The following onset of strong absorption, median optical transition energy and reflectance at 589 nm values were obtained from VASP 6.6.1 calculations with r2SCAN (shifted to the G0W0@r2SCAN gap). The set comprised 6 crystals that contain fluorine. Unlike the other columns, the mean atomic mass came directly from the composition.

```
crystal            structure  mean atomic mass (u)  onset of absorption above 10 per μm (eV)  median optical transition energy (eV)  reflectance at 589 nm (%)
VTlF8                   Amm2                  40.7                                     5.665                                   9.27                       6.75
Sc2In2P3F3                C2                  46.9                                     2.365                                   4.50                      28.05
TlSbF8                  Amm2                  47.8                                     6.492                                  13.74                       4.33
TaTlF8                  Amm2                  53.7                                     6.296                                  13.18                       5.36
Sc2In2N3F3                C2                  41.9                                     3.712                                   7.01                      15.04
NaCdF3      cubic perovskite                  38.5                                     8.091                                  15.69                       2.14
```

Sorted by reflectance at 589 nm, the crystals fell in exactly the reverse order of that by onset of strong absorption, without exception. The upper end of the onset of strong absorption range was 8.091 eV, for NaCdF3. The lower end was 2.365 eV, for Sc2In2P3F3.